## Calculated mean nearest-neighbour distances for crystals that contain gallium

For 20 crystals that contain gallium, the mean nearest-neighbour distances were calculated at the PET-OMAD-S level using UPET. The results are collected in the following table. The mean atomic mass follows from the formula alone and is not computed.

```
crystal,mean atomic mass (u),mean nearest-neighbour distance (Å)
Ga2Ge2O7 (C2/c),36.1,1.7638
Al2GaSbN4 (P-42m),37.7,1.9794
Ga2AsN (Pmn2_1),57.1,2.0835
Nb2GaC (P6_3/mmc),66.9,2.3299
GaAuAsP (R3m),93.1,2.3860
Ga5As3P2 (R3m),63.5,2.3954
GaInP2 (I-42d),61.6,2.4075
AlGaIn2P4 (P-4m2),56.3,2.4186
Ga2InAs2P (I-4m2),72.5,2.4514
AlGa2As3 (Cc),65.2,2.4544
Al2Ga3InAs6 (P3m1),69.0,2.4716
Ga2SbAs (Pmm2),84.0,2.5126
Ga3Sb2As (Imm2),87.9,2.5232
Al4Ga2Sb4AsP (P3m1),70.0,2.5295
GaIn3Sb2P2 (Cmm2),90.0,2.5393
GaRu3Ge2 (P-6m2),86.4,2.5499
GaInSe2 (Pmn2_1),85.6,2.5542
GaIn3Sb2As2 (R3m),100.9,2.6460
Al4GaSb5 (Imm2),78.6,2.6574
AlGa4InSb6 (P3m1),95.9,2.6662
```

Crystals with a larger mean nearest-neighbour distance tend to have a higher mean atomic mass as well. Compare Al4Ga2Sb4AsP and GaAuAsP: the mean nearest-neighbour distance is 2.5295 Å for Al4Ga2Sb4AsP and 2.3860 Å for GaAuAsP, so Al4Ga2Sb4AsP has the larger mean nearest-neighbour distance. Its mean atomic mass, however, is lower: 70.0 u against 93.1 u. The tendency fails for AlGaIn2P4 and Nb2GaC too. Although the mean nearest-neighbour distance of AlGaIn2P4, 2.4186 Å, is larger than that of Nb2GaC, 2.3299 Å, the mean atomic mass of AlGaIn2P4, 56.3 u, is lower than that of Nb2GaC, 66.9 u. With mean nearest-neighbour distance values of 2.3860 Å and 2.4075 Å, GaAuAsP and GaInP2 are almost equal in this respect. Their mean atomic masses, 93.1 u and 61.6 u, differ clearly.